Below are 14 point defects in crystals that contain antimony with their maximum gap near the Fermi level and distance to the site's neighbours. The values come from PBEsol calculations in VASP.

| crystal | crystal structure | defect | max. gap near the Fermi level (eV) | mean distance to neighbours (Å) |
|---|---|---|---|---|
| Al5InSb6 | C222 | Zn-doped, cell of 24 atoms | 0.953 | 2.623 |
| Al3SbAs2 | Imm2 | Se-doped, cell of 30 atoms | 1.145 | 2.572 |
| Ca3SbN | Pm-3m | As-doped, cell of 35 atoms | 0.357 | 3.361 |
| BiSbTe3 | – | Mg-doped, sheet, cell of 30 atoms | 0.555 | 2.944 |
| TiCoSb | R3m | Te-doped, −2% biaxial strain in the (111) plane, cell of 24 atoms | 1.010 | 2.480 |
| Na2Mg2SbAs | Pmma | Se-doped, cell of 24 atoms | 0.666 | 3.097 |
| Al4SbP3 | Cm | Ge-doped, cell of 32 atoms | 0.523 | 2.444 |
| GeSb2Te4 | – | 25% Br, sheet | 0.509 | 2.983 |
| Al4SbAs3 | Cm | Cd-doped, +1.2% biaxial strain in the (10-10) plane, cell of 32 atoms | 0.560 | 2.618 |
| KNa4CuSb2 | R-3m | Te-doped, cell of 32 atoms | 0.579 | 2.460 |
| Al6SbAs4P | C222 | 25% Te | 0.746 | 2.732 |
| Ga4SbAs2P | I-4 | Ge-doped, cell of 32 atoms | 0.420 | 2.426 |
| Rb2AgSb | Cmcm | 12.5% Mg | 0.973 | 2.751 |
| NbFeSb | half-Heusler | Se-doped, cell of 24 atoms | 0.569 | 2.470 |

Of all the entries, As-doped Ca3SbN has the largest distance to the site's neighbours, at 3.361 Å. The smallest is that of Ge-doped Ga4SbAs2P, at 2.426 Å. In this table the distance to the site's neighbours and the maximum gap near the Fermi level show no clear relation. A similar distance to the site's neighbours need not mean a similar maximum gap near the Fermi level: Te-doped TiCoSb and Se-doped NbFeSb have distances to the site's neighbours of 2.480 Å and 2.470 Å but maximum gaps near the Fermi level of 1.010 eV and 0.569 eV.